## On the gap between filled and empty levels and maximum atomic spin moment of point defects in crystals that contain oxygen

The following table holds the gap between filled and empty levels and maximum atomic spin moment of 11 point defects in crystals that contain oxygen. Each value was obtained from a vdW-DF2 calculation in SIESTA. The crystal structures had been relaxed beforehand with a different method, PBE.

| crystal | crystal structure | defect | gap between filled and empty levels (eV) | max. spin moment of an atom (μB) |
|---|---|---|---|---|
| V2ZnO6 | C2 | O vacancy (site 2 of 3), cell of 35 atoms | 0.000 | 0.926 |
| MgNiO2 | C2/m | O vacancy (next to 2 Mg and 4 Ni), cell of 23 atoms | 0.000 | 1.549 |
| ZnCdO2 | P3m1 | Cd vacancy, cell of 35 atoms | 0.000 | 0.360 |
| BaZrO3 | cubic perovskite | Fe-doped, cell of 40 atoms | 0.000 | 3.341 |
| MgZn2CdO4 | Amm2 | 25% Ag | 0.038 | 0.302 |
| Mg2ZnCdO4 | P4mm | Cu-doped, cell of 32 atoms | 0.100 | 0.510 |
| Li2NbSbO6 | R-3 | Sb vacancy, cell of 39 atoms | 0.375 | 0.972 |
| TiSiO4 | P2 | Sb-doped, cell of 36 atoms | 0.437 | 0.333 |
| HfTiO4 | Cm | 6.25% N | 0.705 | 0.717 |
| Si3GeO8 | Cmmm | 6.25% N | 1.127 | 0.809 |
| NaMnO2 | P2/c | O interstitial, cell of 33 atoms | 1.443 | 3.421 |

In these data, the maximum atomic spin moment and the gap between filled and empty levels appear unrelated.